The following data cover 10 crystals that contain ruthenium. Their density and volume per atom were calculated with PBE, using Quantum ESPRESSO 7.5. The mean atomic mass requires no calculation, being determined by the formula.

| crystal | structure | mean atomic mass (u) | density (g/cm³) | volume per atom (Å³) |
|---|---|---|---|---|
| Ta2RuRe | Heusler | 162.3 | 16.67 | 16.17 |
| TaNbCoRu5 | Pmm2 | 104.8 | 12.14 | 14.33 |
| TiAlIrRu | P4mm | 92.0 | 10.74 | 14.23 |
| RhRu4 | I4/mmm | 101.4 | 12.12 | 13.89 |
| Ru4SiGe | P-6m2 | 84.2 | 10.11 | 13.83 |
| Li2AlRu | F-43m | 35.5 | 4.39 | 13.43 |
| CoNiRu2Si4 | Pm | 54.0 | 6.97 | 12.87 |
| RbRu2BiO6 | P4/mmm | 59.3 | 7.84 | 12.55 |
| Cu6PdRuN2 | P4/mmm | 61.7 | 8.78 | 11.66 |
| TiRuW2O8 | P2/m | 53.7 | 8.03 | 11.11 |

The largest volume per atom in the table belongs to Ta2RuRe, at 16.17 Å³, and the smallest to TiRuW2O8, at 11.11 Å³. On the whole, a higher mean atomic mass goes with a larger volume per atom. One departure from the tendency involves Cu6PdRuN2 and Li2AlRu. Although Cu6PdRuN2 has the higher mean atomic mass of the two, at 61.7 u against 35.5 u, its volume per atom of 11.66 Å³ is smaller than the 13.43 Å³ of Li2AlRu.

As is usual for PBE, the volumes here are likely to be slightly too large, and the densities correspondingly slightly too low. It should be borne in mind that calculations such as these do not establish whether the crystals can be made. Several exist only on paper.